### Computed formation energy, net spin moment per atom outside the frozen 4f shells and volume per atom for crystals that contain cobalt

The formation energy, net spin moment per atom outside the frozen 4f shells and volume per atom of 8 crystals that contain cobalt were computed at the PBE level with VASP 6.6.1. The table below gives the results. No calculation was needed for the mean atomic mass, which followed from the formula.

| crystal | mean atomic mass (u) | formation energy (eV/atom) | net moment per atom, without frozen 4f (μB) | volume per atom (Å³) |
|---|---|---|---|---|
| CaSmCo3As2 (Pmma) | 73.87 | -0.525 | 0.106 | 17.5 |
| SmInCo (Pnma) | 108.04 | -0.270 | 0.000 | 20.9 |
| PrCoSb (Amm2) | 107.20 | -0.452 | 0.000 | 22.6 |
| Tm2ZnBeCo2 (P2_1/m) | 88.35 | -0.259 | 0.000 | 16.0 |
| Pr2Mn4Co13 (R3m) | 66.72 | 0.019 | 1.448 | 13.4 |
| ErLuCo2C4 (Pmc2_1) | 63.52 | 0.008 | 0.000 | 10.3 |
| Dy2Ga7Co3Ge2 (Cmcm) | 81.08 | -0.450 | 0.000 | 15.9 |
| Pr2Al3Co14 (R-3m) | 62.52 | -0.138 | 0.855 | 13.4 |

In general, the formation energy was lower where the volume per atom was larger. An exception appeared between SmInCo and CaSmCo3As2. The volume per atom was 20.9 Å³ for SmInCo and 17.5 Å³ for CaSmCo3As2, but the formation energy was -0.270 eV/atom and -0.525 eV/atom, so the formation energy of SmInCo was higher.